Calculated surface energy and electron affinity of films with (11-20) faces that contain oxygen

This table collects calculated surface energy and electron affinity for 20 films with (11-20) faces that contain oxygen. The calculations were carried out in VASP with PBE.

| crystal | crystal structure | film | surface energy (J/m²) | electron affinity (eV) |
|---|---|---|---|---|
| CaHfO2F2(11-20) | R3m | 7.4 Å | 0.643 | 1.600 |
| Y2O3(11-20) | P-3m1 | 5.5 Å | 1.473 | 1.717 |
| ScAlMgO4(11-20) | R3m | 6.5 Å | 1.153 | 2.192 |
| BaHfO2(11-20) | R3m | 7.4 Å | 0.022 | 2.223 |
| Y2SeO2(11-20) | P-3m1 | 5.8 Å | 1.022 | 2.443 |
| LuAlO3(11-20) | R3c | 10.5 Å | 1.282 | 2.577 |
| ScAlO3(11-20) | R-3 | 10.2 Å | 1.395 | 2.847 |
| AlBiO3(11-20) | R3c | 10.8 Å | 1.087 | 3.326 |
| MgZnO2(11-20) | P3m1 | 4.9 Å | 1.140 | 3.511 |
| LaGaO3(11-20) | R-3c | 11.2 Å | 0.893 | 3.538 |
| MgAlInO4(11-20) | R3m | 5.0 Å | 1.188 | 3.973 |
| MgZnCdO3(11-20) | P3m1 | 9.4 Å | 1.257 | 4.305 |
| RhAgO2(11-20) | R-3m | 6.2 Å | 1.175 | 4.343 |
| MgZn2CdO4(11-20) | P3m1 | 6.7 Å | 0.809 | 4.436 |
| InCuO2(11-20) | P3m1 | 5.2 Å | 0.606 | 4.630 |
| Zn3CdO4(11-20) | P3m1 | 6.7 Å | 0.704 | 4.825 |
| ZnGeO3(11-20) | R-3 | 5.0 Å | 0.910 | 5.150 |
| SrSb2O6(11-20) | P-31m | 8.0 Å | 1.140 | 5.220 |
| MgSnO3(11-20) | R-3 | 10.7 Å | 1.434 | 5.467 |
| NiAs2O6(11-20) | P-31m | 9.7 Å | 1.000 | 6.005 |

The electron affinity is largest for NiAs2O6(11-20), at 6.005 eV, and smallest for CaHfO2F2(11-20), at 1.600 eV. I could not find a clear connection between the surface energy and the electron affinity in these results. With nearly equal surface energy, 1.153 J/m² for ScAlMgO4(11-20) and 1.140 J/m² for SrSb2O6(11-20), the two crystals still have a clearly different electron affinity, 2.192 eV and 5.220 eV.